We calculated the density of states near the Fermi level and defect formation energy of 13 oxygen interstitials with PBEsol in Quantum ESPRESSO. The results are collected in the table below.

| crystal | crystal structure | defect | DOS within 0.4 eV of the Fermi level (states/eV per atom) | defect formation energy (eV) |
|---|---|---|---|---|
| Rb | bcc | O interstitial, cell of 33 atoms | 0.82 | -2.958 |
| Cs2TaBr6 | Fm-3m | O interstitial, cell of 37 atoms | 0.58 | -2.567 |
| Hf2IrRe | Heusler | O interstitial, cell of 33 atoms | 0.25 | -1.748 |
| HfN | NiAs type | O interstitial, cell of 37 atoms | 0.23 | -0.576 |
| ZnCu2 | I4/mmm | O interstitial, cell of 28 atoms | 0.27 | 0.115 |
| Hf2TiNbN4 | Pmmm | O interstitial, cell of 33 atoms | 0.36 | 0.265 |
| Zr3MoC4 | R-3m | O interstitial, cell of 33 atoms | 0.25 | 0.554 |
| ZrTiN2 | R-3m | O interstitial, cell of 29 atoms | 0.34 | 0.630 |
| Hf5C4N | R-3m | O interstitial, cell of 31 atoms | 0.17 | 1.006 |
| PtRu | P4/mmm | O interstitial, cell of 33 atoms | 1.30 | 1.993 |
| NbVC2 | R-3m | O interstitial, cell of 29 atoms | 0.41 | 2.112 |
| Ir3RuO8 | Immm | O interstitial, cell of 25 atoms | 0.48 | 3.341 |
| IrO2 | P4_2/mnm | O interstitial, cell of 25 atoms | 0.45 | 3.622 |

Knowing the defect formation energy of a crystal in this table does not tell us much about its density of states near the Fermi level. Defect energies in this section are for neutral defects, with atoms exchanged with the pure elements.